The density of states near the Fermi level, volume per atom, basal-plane product of resistivity and mean free path and basal-plane Drude plasma energy of 18 crystals of space group P-3m1 are given below. Each value is a calculated result. The calculations used PBEsol in the unnamed plane-wave code.

```
crystal	DOS within 0.2 eV of the Fermi level (states/eV per atom)	volume per atom (Å³)	basal-plane product of resistivity and mean free path (×10⁻¹⁶ Ω m²)	basal-plane Drude plasma energy (eV)
Ru3Si2	1.033	13.7	5.614	6.634
IrMo	0.800	14.7	5.939	7.132
TiAl2	0.935	16.3	6.943	5.804
AgSn	0.435	21.4	7.480	9.280
TiCuS2	0.605	14.6	9.055	4.670
TiNbC2	0.364	11.1	10.279	4.883
Ti3Ni2	1.368	14.8	10.474	3.273
Ta3C2	0.529	12.6	10.585	4.659
Al3Ni2Ru	0.518	12.3	10.857	5.030
Ga3Ni2	0.273	13.5	11.251	5.903
LaAl2Sb2	0.615	26.1	11.254	5.345
CaAl2Ga2	0.464	21.9	11.566	5.548
Al3Cu2	0.256	14.5	12.641	6.330
Hf2PC	0.522	14.8	12.664	3.761
Zr2VC3	0.405	11.3	15.835	3.474
CaCu2Sb2	0.357	22.2	18.185	4.205
Lu3Sb2S	0.261	24.1	21.259	3.967
Hf2CN	0.292	11.9	21.547	3.803
```

The density of states near the Fermi level ranges from 0.256 states/eV per atom to 1.368 states/eV per atom. The low end is Al3Cu2. The high end is Ti3Ni2. Crystals with a larger basal-plane product of resistivity and mean free path mostly have a lower density of states near the Fermi level. This is a tendency, not a strict rule. Compare LaAl2Sb2 with AgSn. The basal-plane product of resistivity and mean free path is larger for LaAl2Sb2, at 11.254 ×10⁻¹⁶ Ω m² against 7.480 ×10⁻¹⁶ Ω m². The density of states near the Fermi level of LaAl2Sb2, 0.615 states/eV per atom, is nevertheless higher than that of AgSn, 0.435 states/eV per atom.